### Mean nearest-neighbour distance, degree of spin polarisation near the Fermi level and maximum atomic spin moment of selected crystals that contain neodymium

The mean nearest-neighbour distance, degree of spin polarisation near the Fermi level and maximum atomic spin moment of 18 crystals that contain neodymium were determined by PBEsol calculations in VASP 6.6.1 and are presented below.

```
crystal           structure  mean nearest-neighbour distance (Å)  degree of spin polarisation (%)  max. spin moment of an atom (μB)
LaNdB4C4               P4/m                               1.7784                             75.5                             3.029
Nd2AlFeO6             Fm-3m                               2.0136                             49.0                             2.943
NdCoO3     cubic perovskite                               2.0196                             34.4                             2.873
NdNiO3     cubic perovskite                               2.0204                             89.1                             2.821
NdGaO3     cubic perovskite                               2.0715                            100.0                             2.875
NdNi3C                Pm-3m                               2.1467                             65.2                             2.896
NdIr3B2              P6/mmm                               2.3020                             88.1                             3.102
NdFeS3     cubic perovskite                               2.4308                             37.2                             3.114
NdAuSO               P4/nmm                               2.4922                             98.6                             2.848
NdPd2Si2             I4/mmm                               2.5598                             53.8                             2.986
NdAu2Si2             I4/mmm                               2.5931                             76.3                             3.065
Nd3InN                Pm-3m                               2.6435                             88.3                             3.124
Nd2MgCu2             P4/mbm                               2.8070                             78.1                             3.157
NdAuPb             P6_3/mmc                               3.0001                             81.1                             3.229
NdYAu2Bi4              P4mm                               3.0964                             45.7                             3.100
LiNdMgHg              F-43m                               3.1223                             55.6                             3.200
NdTlTe2                R-3m                               3.1969                             95.5                             3.023
NaNdMgHg              F-43m                               3.2365                             58.2                             3.288
```

The largest mean nearest-neighbour distance in the table, 3.2365 Å, belongs to NaNdMgHg, and the smallest, 1.7784 Å, to LaNdB4C4. In general, the maximum atomic spin moment is larger where the mean nearest-neighbour distance is larger, although the relation is not strict. A counterexample is given by NdAuSO and LaNdB4C4. With a mean nearest-neighbour distance of 2.4922 Å, NdAuSO exceeds LaNdB4C4 (1.7784 Å) in this respect, but its maximum atomic spin moment, 2.848 μB, is smaller than the 3.029 μB found for LaNdB4C4.